## Results for crystals that contain hafnium: band gaps

The table below lists the band gaps of 15 crystals that contain hafnium, calculated with PBEsol in ABINIT. The crystal structures had been relaxed with PBE before these calculations were carried out. The mean atomic mass is not a result of the calculations. It follows directly from the chemical formula. Band gaps from PBEsol are normally underestimated when compared with measurement.

| crystal | structure | mean atomic mass (u) | band gap (eV) |
|---|---|---|---|
| HfO2 | P4_2/nmc | 70 | 4.613 |
| HfO2 | Pca2_1 | 70 | 4.308 |
| CaHfTa2O8 | P2 | 59 | 3.978 |
| HfO2 | rutile | 70 | 3.847 |
| HfO2 | fluorite | 70 | 3.705 |
| Zr3HfO8 | P1 | 48 | 3.616 |
| HfTiPb2O6 | P4/mmm | 74 | 1.688 |
| HfTi2Ni3Sn3 | Imm2 | 90 | 0.422 |
| HfTi2SnS8 | C222 | 54 | 0.264 |
| HfCo2PdSi4 | Pm | 64 | 0.000 |
| ZrHfH2 | Pmm2 | 68 | 0.000 |
| Ba2HfTaO6 | P4/mmm | 73 | 0.000 |
| ZrHfN2 | Pmmn | 74 | 0.000 |
| HfCo2PtSi4 | Pm | 75 | 0.000 |
| HfVN2 | Pmmn | 64 | 0.000 |

The mean band gap is 3.219 eV among the 8 crystals that contain oxygen and 0.098 eV among the remainder. In this table there is no clear relation between the mean atomic mass and the band gap.